# Films with (001) faces: ionisation energy, electron affinity, band gap and surface energy

The following table contains calculated values of the ionisation energy, electron affinity, band gap and surface energy for 10 films with (001) faces. The calculations were carried out in SIESTA 5.4.2 with PBE.

\begin{tabular}{lrrrrrr}
\hline
crystal & crystal structure & film & ionisation energy (eV) & electron affinity (eV) & band gap (eV) & surface energy (J/m²) \\
\hline
SiO2(001) & rutile & 4.0 Å & 7.01 & 5.2 & 1.78 & 3.064 \\
Sr2ZrHfO6(001) & P2\_1/c & 11.7 Å & 5.52 & 1.9 & 3.63 & 1.261 \\
Ta2ZnO6(001) & C2 & 11.7 Å & 5.83 & 1.9 & 3.90 & 1.192 \\
HfSiO4(001) & P2\_1/c & 5.0 Å & 5.96 & 2.5 & 3.43 & 1.055 \\
ZrTiO4(001) & P2/c & 7.6 Å & 5.94 & 3.5 & 2.46 & 1.032 \\
LaInO3(001) & Pnma & 5.8 Å & 4.69 & 2.2 & 2.44 & 1.011 \\
MgO(001) & rock salt & 4.2 Å & 5.15 & 1.6 & 3.57 & 1.010 \\
YNbO4(001) & P2/c & 10.6 Å & 7.02 & 3.6 & 3.38 & 0.897 \\
BaWO4(001) & I4\_1/a & 6.5 Å & 6.46 & 1.9 & 4.55 & 0.416 \\
CsI(001) & rock salt & 7.8 Å & 5.20 & 0.9 & 4.32 & 0.095 \\
\hline
\end{tabular}

The lowest ionisation energy is obtained for LaInO3(001), with 4.69 eV, and the highest for YNbO4(001), with 7.02 eV. As a rule, the crystals with the higher ionisation energy are also those with the larger electron affinity. This does not hold for Sr2ZrHfO6(001) and LaInO3(001). The ionisation energy of Sr2ZrHfO6(001) is higher (5.52 eV against 4.69 eV), but its electron affinity is smaller (1.9 eV against 2.2 eV).